Properties of crystals of four elements: Debye temperature, volume per atom, bulk modulus and shear modulus

This table gives calculated Debye temperature, volume per atom, bulk modulus and shear modulus for 8 crystals of four elements. The calculations used PET-MAD-S 1.6 and were run in UPET 0.3.1.

```json
[
  {"crystal": "AlGaW2B2", "structure": "C2/m", "elastic Debye temperature (K)": 531, "volume per atom (Å³)": 11.5, "bulk modulus (GPa)": 256.8, "shear modulus (GPa)": 154},
  {"crystal": "Th3Al2GaRh3", "structure": "Amm2", "elastic Debye temperature (K)": 240, "volume per atom (Å³)": 20.5, "bulk modulus (GPa)": 110.4, "shear modulus (GPa)": 39},
  {"crystal": "BaSrHf2O6", "structure": "P4/mmm", "elastic Debye temperature (K)": 496, "volume per atom (Å³)": 14.2, "bulk modulus (GPa)": 164.1, "shear modulus (GPa)": 105},
  {"crystal": "Si7Ge3Sn3C", "structure": "Cm", "elastic Debye temperature (K)": 392, "volume per atom (Å³)": 21.8, "bulk modulus (GPa)": 75.4, "shear modulus (GPa)": 47},
  {"crystal": "GaInB2Sb4", "structure": "Cm", "elastic Debye temperature (K)": 285, "volume per atom (Å³)": 24.4, "bulk modulus (GPa)": 62.3, "shear modulus (GPa)": 37},
  {"crystal": "SrAu2SiS4", "structure": "I222", "elastic Debye temperature (K)": 160, "volume per atom (Å³)": 23.7, "bulk modulus (GPa)": 31.4, "shear modulus (GPa)": 10},
  {"crystal": "Ga2InAsP2", "structure": "P3m1", "elastic Debye temperature (K)": 333, "volume per atom (Å³)": 22.9, "bulk modulus (GPa)": 68.0, "shear modulus (GPa)": 39},
  {"crystal": "Cs3RbBa4I12", "structure": "Pm", "elastic Debye temperature (K)": 102, "volume per atom (Å³)": 49.6, "bulk modulus (GPa)": 11.6, "shear modulus (GPa)": 5}
]
```

Values of the volume per atom extend from 49.6 Å³ in the case of Cs3RbBa4I12 to 11.5 Å³ in the case of AlGaW2B2. As a rule, though with some exceptions, the volume per atom is smaller for crystals whose bulk modulus is higher. Against this tendency, the volume per atom of GaInB2Sb4 is larger than that of SrAu2SiS4, 24.4 Å³ as opposed to 23.7 Å³, even though GaInB2Sb4 has the higher bulk modulus of the two (62.3 GPa as opposed to 31.4 GPa).